# Calculated values: formation energy, minimum optical phonon frequency, density and Fermi velocity of crystals of space group P4/mmm

All values below are calculated results, not measurements: formation energy, minimum optical phonon frequency, density and Fermi velocity of 7 crystals of space group P4/mmm, obtained with HSE06 using the unnamed code.

| crystal | formation energy (eV/atom) | min. optical phonon at Γ (cm⁻¹) | density (g/cm³) | mean Fermi velocity (×10⁵ m/s) |
|---|---|---|---|---|
| La2CuAu | -0.4759 | 62.5 | 8.560 | 6.4 |
| CdSnSe2 | -0.4858 | 24.1 | 6.471 | 6.6 |
| NbAu3 | -0.0882 | 65.5 | 16.302 | 7.3 |
| InAg2Au | -0.1319 | 71.8 | 11.809 | 14.3 |
| Ti2CuW | -0.0031 | 139.5 | 9.298 | 4.3 |
| La2CuPd | -0.5057 | 47.3 | 7.464 | 4.9 |
| La2CuAg | -0.2143 | 62.4 | 6.998 | 5.8 |

The formation energy of Ti2CuW is the highest in the set (-0.0031 eV/atom), and that of La2CuPd is the lowest (-0.5057 eV/atom). There is a positive tendency between minimum optical phonon frequency and formation energy. Where the minimum optical phonon frequency is higher, the formation energy is mostly higher too. Compare La2CuAu with La2CuAg: minimum optical phonon frequency 62.5 cm⁻¹ against 62.4 cm⁻¹, so La2CuAu has the higher minimum optical phonon frequency. Its formation energy, -0.4759 eV/atom, is still lower than the -0.2143 eV/atom of La2CuAg. Splitting the table, the 3 crystals that contain lanthanum average -0.3986 eV/atom in formation energy, against -0.1772 eV/atom for all others.